Below are the volume per atom and minimum optical phonon frequency for 17 crystals of space group Amm2. All values are my own calculations, done with PET-OMat-S in UPET.

```
crystal       volume per atom (Å³)  min. optical phonon at Γ (cm⁻¹)
Sr2Zr2Bi3Cl3                 32.92                            −59.4
Au4SiPbAs2P2                 21.48                            −55.1
Si3Ge2SnC2                   16.89                            −35.5
HfTiPb2S6                    24.70                            −29.2
Ta3SbO10                     17.52                             18.6
AuPd5Sn2                     16.87                             42.4
Zr2VIr3Si3                   15.47                             56.8
Ca2GeSn                      28.06                             58.0
Zr3Ta2CN4                    11.96                             69.3
Ca2CdPd                      27.02                             74.3
Ca2ZnPt                      24.76                             86.6
Ni2Pd3PtSi3                  13.45                             87.0
TaCo4Ni2Mo                   11.83                            108.9
Co5IrWMo                     12.14                            112.1
HfNbSi4                      15.73                            112.2
Fe3CoNi2P3                   11.01                            125.7
FePdB2                        9.29                            154.7
```

On the whole, the volume per atom is smaller where the minimum optical phonon frequency is higher. I note Ca2GeSn against Si3Ge2SnC2 as an exception: the minimum optical phonon frequency is 58.0 cm⁻¹ vs. −35.5 cm⁻¹, so the minimum optical phonon frequency of Ca2GeSn is higher, while its volume per atom, 28.06 Å³, is larger than the 16.89 Å³ I get for Si3Ge2SnC2. Similar minimum optical phonon frequency does not mean similar volume per atom here: Ca2ZnPt (86.6 cm⁻¹, 24.76 Å³) and Ni2Pd3PtSi3 (87.0 cm⁻¹, 13.45 Å³). In the table of phonon frequencies, a negative value stands for an imaginary frequency, and that tells me the structure is not stable in this form. Calculations of this kind leave open whether all these crystals can be made. Some of them exist only on paper.